Calculated maximum zone-centre phonon frequency without LO shift and density of crystals that contain oxygen

The table lists the maximum zone-centre phonon frequency without LO shift and density of 8 crystals that contain oxygen, calculated with PET-OMAD-S in UPET.

```json
[
  {"crystal": "MgTiO3", "structure": "R-3", "max. phonon at Γ, no LO shift (cm⁻¹)": 695.5, "density (g/cm³)": 3.9},
  {"crystal": "ZrWO5", "structure": "I4mm", "max. phonon at Γ, no LO shift (cm⁻¹)": 1002.9, "density (g/cm³)": 4.3},
  {"crystal": "CrReO6", "structure": "P4mm", "max. phonon at Γ, no LO shift (cm⁻¹)": 929.2, "density (g/cm³)": 5.5},
  {"crystal": "Zr2HfTiO8", "structure": "Immm", "max. phonon at Γ, no LO shift (cm⁻¹)": 772.4, "density (g/cm³)": 6.2},
  {"crystal": "Ti3Mo3C2O4", "structure": "P-3m1", "max. phonon at Γ, no LO shift (cm⁻¹)": 687.9, "density (g/cm³)": 7.2},
  {"crystal": "AgW2O6", "structure": "Fm-3m", "max. phonon at Γ, no LO shift (cm⁻¹)": 963.8, "density (g/cm³)": 8.3},
  {"crystal": "BaTaO3", "structure": "cubic perovskite", "max. phonon at Γ, no LO shift (cm⁻¹)": 561.0, "density (g/cm³)": 9.0},
  {"crystal": "HfO2", "structure": "rutile", "max. phonon at Γ, no LO shift (cm⁻¹)": 772.6, "density (g/cm³)": 9.4}
]
```

MgTiO3 marks the lower end of the density values with 3.9 g/cm³, and HfO2 the upper end with 9.4 g/cm³. We find no clear link between the density and the maximum zone-centre phonon frequency without LO shift in this set.